Results for crystals of space group P-3m1: bulk modulus and band gap

For 10 crystals of space group P-3m1, the bulk modulus and band gap were calculated in GPAW at the PBE level and are listed in the table.

\begin{tabular}{lrr}
\hline
crystal & bulk modulus (GPa) & band gap (eV) \\
\hline
Si2Sn & 63.5 & 0.00 \\
Ta2VC3 & 310.4 & 0.00 \\
Ge3TeS2 & 58.4 & 0.17 \\
Na2PtC2 & 50.9 & 0.34 \\
Pb3SeS2 & 50.9 & 0.42 \\
CaMg2Bi2 & 35.4 & 0.51 \\
Ag3I2Br & 35.9 & 0.77 \\
Na3ICl2 & 20.2 & 2.98 \\
Rb3I2Br & 10.1 & 3.73 \\
Tl2SnF6 & 23.6 & 4.37 \\
\hline
\end{tabular}

There is a general tendency for the bulk modulus to be lower in crystals where the band gap is larger. An exception appears with Ag3I2Br, whose band gap of 0.77 eV exceeds that of CaMg2Bi2 (0.51 eV). Its bulk modulus, 35.9 GPa, is nevertheless higher than that of CaMg2Bi2, 35.4 GPa. The bulk modulus is highest for Ta2VC3 and lowest for Rb3I2Br, with values of 310.4 GPa and 10.1 GPa.

PBE tends to give band gaps below the measured values.